PBEsol+D3(BJ) calculations in SIESTA 5.4.2 supply the formation energy, mean nearest-neighbour distance and density for the 8 crystals that contain indium of this table. The column of mean atomic mass is taken from the formula of each crystal.

| crystal | structure | formation energy (eV/atom) | mean atomic mass (u) | mean nearest-neighbour distance (Å) | density (g/cm³) |
|---|---|---|---|---|---|
| In2SeS | Cm | −0.54 | 85.17 | 2.5640 | 5.34 |
| MgIn2S4 | spinel | −0.98 | 54.60 | 2.5000 | 4.10 |
| GaInP2 | P3m1 | −0.20 | 61.62 | 2.4021 | 4.54 |
| AlInP2 | R3m | −0.30 | 50.94 | 2.4010 | 3.74 |
| CsInF3 | Fm-3m | −2.66 | 60.94 | 2.3798 | 5.10 |
| InN | zinc blende | −0.19 | 64.41 | 2.1621 | 6.87 |
| GaInN2 | P3m1 | −0.43 | 53.14 | 1.9933 | 6.60 |
| InH3NF3 | Aem2 | −1.64 | 23.61 | 1.5295 | 3.80 |

At 6.87 g/cm³, the density of InN is the highest in the table. That of AlInP2, at 3.74 g/cm³, is the lowest. As a rule, the mean atomic mass is higher where the density is higher, with some exceptions. One exception is GaInN2. It has a higher density than GaInP2, 6.60 g/cm³ against 4.54 g/cm³, but a lower mean atomic mass, 53.14 u against 61.62 u. Density equals the mean atomic mass divided by the volume per atom. For GaInP2 the volume per atom is 22.52 Å³, against 13.37 Å³ for GaInN2, which outweighs its heavier atoms and makes GaInP2 the less dense crystal. Crystals that contain nitrogen, 3 in number, average 5.76 g/cm³ in density. The remaining ones average 4.56 g/cm³.